We run VASP with AM05 on 8 crystals of space group R3m that contain oxygen and report their calculated band gap and mean nearest-neighbour distance in the table.

```
crystal    band gap (eV)  mean nearest-neighbour distance (Å)
MgHg4O5              0.0                                 2.13
ZrHfPb2O6            3.1                                 2.11
ZrHfSn2O6            2.7                                 2.06
ZrTiPb2O6            2.6                                 2.05
ZnCdO2               0.0                                 2.04
ZrHfGe2O6            3.6                                 1.99
Zn3GaInO6            1.1                                 1.98
MgZn4O5              1.0                                 1.98
```

In this table, the mean nearest-neighbour distance and the band gap show no clear relation. In ZrHfGe2O6 1.99 Å, ZrHfSn2O6 2.06 Å, ZrHfPb2O6 2.11 Å, each step down the group raises the mean nearest-neighbour distance.

With AM05, calculated band gaps usually come out smaller than measured. Such calculations cannot settle whether each crystal here can be made, and a few of them exist only on paper.